# Data on outward shift of the neighbours, defect formation energy and maximum gap near the Fermi level for point defects in crystals that contain sulfur

Values of outward shift of the neighbours, defect formation energy and maximum gap near the Fermi level are given for 11 point defects in crystals that contain sulfur. All were calculated with rev-vdW-DF2 in VASP 6.6.1.

| crystal | crystal structure | defect | mean outward shift of neighbours (Å) | defect formation energy (eV) | max. gap near the Fermi level (eV) |
|---|---|---|---|---|---|
| Al2SeS | P-6m2 | Se-on-S antisite, cell of 32 atoms | 0.04 | 0.5 | 1.17 |
| Ge2SeS | Pmn2_1 | S-on-Se antisite, +2.4% biaxial strain in the (010) plane, cell of 32 atoms | −0.09 | −0.3 | 1.15 |
| Mo4Se7S | Pm | S-on-Se antisite (site 4 of 7), cell of 24 atoms | −0.02 | −0.5 | 0.81 |
| Sn4SeS7 | Cm | Se-on-Sn antisite (site 4 of 4), cell of 24 atoms | −0.02 | 1.9 | 0.74 |
| WMo3Se7S | P3m1 | S-on-Se antisite (site 2 of 7), cell of 36 atoms | −0.04 | −0.5 | 0.61 |
| Sn2SeS3 | Cm | Se vacancy (site 2 of 2), cell of 23 atoms | 0.01 | 1.3 | 0.53 |
| Mo2Te2SeS | P3m1 | S-on-Se antisite, cell of 24 atoms | −0.03 | −0.5 | 0.49 |
| HfSnS4 | P3m1 | Hf-on-Sn antisite, cell of 24 atoms | −0.02 | −3.1 | 0.49 |
| In2SeS | P-3m1 | In-on-S antisite, cell of 32 atoms | 0.00 | 2.8 | 0.42 |
| Ga4SeS3 | P3m1 | Ga-on-Se antisite, −0.8% biaxial strain in the (0001) plane, cell of 32 atoms | −0.09 | 2.7 | 0.34 |
| PdPtSe2S2 | P-1 | Se-on-S antisite (next to 2 Pd and 1 S), cell of 24 atoms | 0.05 | 0.2 | 0.32 |

Between outward shift of the neighbours and defect formation energy there is no evident correlation here. The defects considered carry no charge. Atoms added or removed are exchanged with the pure elements.